Table of static permittivity and band gap for crystals of space group P6_3/m

We calculated the static permittivity and band gap of 7 crystals of space group P6_3/m with PBE, using VASP 6.6.1, and list them in the following table. Band gaps calculated with PBE are usually smaller than measured ones.

```
crystal  static relative permittivity  band gap (eV)
SiSb2O7                         10.46          1.771
Si3N4                            8.15          4.248
SiAs2O7                          9.18          2.923
LaI3                            11.19          2.203
LaBr3                           10.68          3.023
SiP2O7                           6.15          5.768
LaCl3                           10.24          3.763
```

Across the table, a higher static permittivity generally occurs with a smaller band gap. Compared with SiSb2O7, LaI3 has a higher static permittivity (11.19 versus 10.46) and yet a larger band gap (2.203 eV versus 1.771 eV).